The values below are formation energy and band gap of 19 crystals that contain lutetium, computed with PBEsol as implemented in GPAW 26.7.0. Values of mean atomic mass follow from each formula and are not outputs of the calculations.

```json
[
  {"crystal": "LuHgSn", "structure": "half-Heusler", "formation energy (eV/atom)": -0.2958, "mean atomic mass (u)": 164.76, "band gap (eV)": 0.0},
  {"crystal": "Lu4Ag2AuIr", "structure": "R-3m", "formation energy (eV/atom)": -0.6248, "mean atomic mass (u)": 163.10, "band gap (eV)": 0.0},
  {"crystal": "LuPtSn2", "structure": "P4/mmm", "formation energy (eV/atom)": -0.6074, "mean atomic mass (u)": 151.87, "band gap (eV)": 0.0},
  {"crystal": "Lu3YZr4Hf8", "structure": "P-6m2", "formation energy (eV/atom)": 0.0412, "mean atomic mass (u)": 150.41, "band gap (eV)": 0.0},
  {"crystal": "LuY3Pt4Sb4", "structure": "P-43m", "formation energy (eV/atom)": -1.2187, "mean atomic mass (u)": 142.42, "band gap (eV)": 0.3},
  {"crystal": "Lu3InN", "structure": "Pm-3m", "formation energy (eV/atom)": -1.0757, "mean atomic mass (u)": 130.75, "band gap (eV)": 0.0},
  {"crystal": "LuAgSe2", "structure": "P2_12_12_1", "formation energy (eV/atom)": -1.1353, "mean atomic mass (u)": 110.20, "band gap (eV)": 1.0},
  {"crystal": "KLuHf2Se6", "structure": "Amm2", "formation energy (eV/atom)": -1.1894, "mean atomic mass (u)": 104.49, "band gap (eV)": 0.2},
  {"crystal": "Lu2S3", "structure": "R-3c", "formation energy (eV/atom)": -2.0440, "mean atomic mass (u)": 89.22, "band gap (eV)": 2.3},
  {"crystal": "CsLuScAsC", "structure": "P4_2mc", "formation energy (eV/atom)": -0.3799, "mean atomic mass (u)": 87.95, "band gap (eV)": 0.5},
  {"crystal": "Rb2LuYMg8Sb8", "structure": "C2/m", "formation energy (eV/atom)": -0.5451, "mean atomic mass (u)": 80.17, "band gap (eV)": 0.3},
  {"crystal": "CsLuCl4", "structure": "R-3m", "formation energy (eV/atom)": -2.1506, "mean atomic mass (u)": 74.95, "band gap (eV)": 4.7},
  {"crystal": "Lu3TaO7", "structure": "C222_1", "formation energy (eV/atom)": -3.4025, "mean atomic mass (u)": 74.35, "band gap (eV)": 3.3},
  {"crystal": "Lu3YO6", "structure": "R3", "formation energy (eV/atom)": -3.5111, "mean atomic mass (u)": 70.98, "band gap (eV)": 3.7},
  {"crystal": "LuNbO4", "structure": "P2_1", "formation energy (eV/atom)": -3.1530, "mean atomic mass (u)": 55.31, "band gap (eV)": 2.6},
  {"crystal": "LuNbO4", "structure": "P-4m2", "formation energy (eV/atom)": -3.0265, "mean atomic mass (u)": 55.31, "band gap (eV)": 1.3},
  {"crystal": "Lu2TiAlO6", "structure": "I4/m", "formation energy (eV/atom)": -3.1276, "mean atomic mass (u)": 52.08, "band gap (eV)": 0.0},
  {"crystal": "LuVO4", "structure": "I4_1/a", "formation energy (eV/atom)": -2.9696, "mean atomic mass (u)": 48.32, "band gap (eV)": 2.5},
  {"crystal": "LuYSiGeO7", "structure": "P1", "formation energy (eV/atom)": -2.9362, "mean atomic mass (u)": 43.33, "band gap (eV)": 4.3}
]
```

A mean band gap of 2.5 eV holds for the 7 crystals that contain oxygen, and a mean of 0.8 eV for all others. As a tendency, mean atomic mass and band gap move in opposite directions across these crystals. The tendency does not hold for Lu2S3 and Lu2TiAlO6. With 89.22 u against 52.08 u, Lu2S3 leads in mean atomic mass, while its band gap of 2.3 eV is larger than the 0.0 eV of Lu2TiAlO6.